## Calculated density of states near the Fermi level and mean nearest-neighbour distance of crystals of space group P-6m2

Using Quantum ESPRESSO and rev-vdW-DF2, we calculated the density of states near the Fermi level and mean nearest-neighbour distance for 8 crystals of space group P-6m2, and the table shows the results.

| crystal | DOS within 0.2 eV of the Fermi level (states/eV per atom) | mean nearest-neighbour distance (Å) |
|---|---|---|
| WAsI | 0.9 | 2.6900 |
| WTeO | 0.3 | 2.4290 |
| NbReS4 | 0.8 | 2.4359 |
| Al2PCl | 0.3 | 2.4771 |
| NbWTe4 | 0.6 | 2.7762 |
| TaWSe4 | 0.4 | 2.5677 |
| TiWTe4 | 0.3 | 2.7633 |
| Co2SeSO | 0.8 | 2.1741 |

NbWTe4 has the largest mean nearest-neighbour distance in the table, at 2.7762 Å, and Co2SeSO the smallest, at 2.1741 Å. In this table, mean nearest-neighbour distance and density of states near the Fermi level show no clear connection. Take NbWTe4 and TiWTe4. Their mean nearest-neighbour distances are almost equal, at 2.7762 Å and 2.7633 Å, while their densities of states near the Fermi level, at 0.6 states/eV per atom and 0.3 states/eV per atom, are clearly different.